Here we collect calculated band gap and maximum atomic spin moment for 6 crystals of two elements. The calculations used r2SCAN and were run in VASP 6.6.1. Before these calculations, the structures were relaxed with a different method, r2SCAN+rVV10. No calculation was needed for the mean atomic mass, since it follows from the formula.

```json
[
  {"crystal": "VTe2", "structure": "CdI2 type", "band gap (eV)": 0.0, "max. spin moment of an atom (μB)": 1.595, "mean atomic mass (u)": 102.0},
  {"crystal": "VS2", "structure": "P6_3mc", "band gap (eV)": 0.0, "max. spin moment of an atom (μB)": 1.168, "mean atomic mass (u)": 38.4},
  {"crystal": "ReCl6", "structure": "R-3", "band gap (eV)": 0.0, "max. spin moment of an atom (μB)": 0.927, "mean atomic mass (u)": 57.0},
  {"crystal": "VTe2", "structure": "Pa-3", "band gap (eV)": 0.5, "max. spin moment of an atom (μB)": 2.552, "mean atomic mass (u)": 102.0},
  {"crystal": "CrBr3", "structure": "R-3", "band gap (eV)": 2.0, "max. spin moment of an atom (μB)": 3.046, "mean atomic mass (u)": 72.9},
  {"crystal": "CrCl3", "structure": "R-3", "band gap (eV)": 2.4, "max. spin moment of an atom (μB)": 2.958, "mean atomic mass (u)": 39.6}
]
```

The band gap and the maximum atomic spin moment tend to go together in this table: a larger band gap usually comes with a larger maximum atomic spin moment. Compare CrCl3 with CrBr3. Although CrCl3 has the larger band gap (2.4 eV versus 2.0 eV), its maximum atomic spin moment of 2.958 μB is smaller than the 3.046 μB of CrBr3.